This table contains 7 crystals of the CsCl type with their elastic constant C12, Drude plasma energy, elastic constant C44 and Poisson's ratio, calculated with AM05 in VASP.

| crystal | C12 (GPa) | Drude plasma energy (eV) | C44 (GPa) | Poisson's ratio |
|---|---|---|---|---|
| TiOs | 159.3 | 4.65 | 129 | 0.28 |
| HfOs | 146.4 | 4.55 | 115 | 0.28 |
| TiRu | 124.3 | 5.00 | 96 | 0.28 |
| ZrOs | 146.1 | 5.18 | 98 | 0.30 |
| OsSi | 168.1 | 6.08 | 112 | 0.30 |
| ZrRu | 118.1 | 4.97 | 70 | 0.31 |
| ScRu | 106.1 | 7.54 | 48 | 0.34 |

Drude plasma energy and Poisson's ratio tend to rise together across the table. ZrOs departs from the tendency relative to ZrRu: Drude plasma energy 5.18 eV against 4.97 eV, Poisson's ratio 0.30 against 0.31. Its Poisson's ratio is thus lower although its Drude plasma energy is higher. Drude plasma energy ranges from 4.55 eV for HfOs to 7.54 eV for ScRu.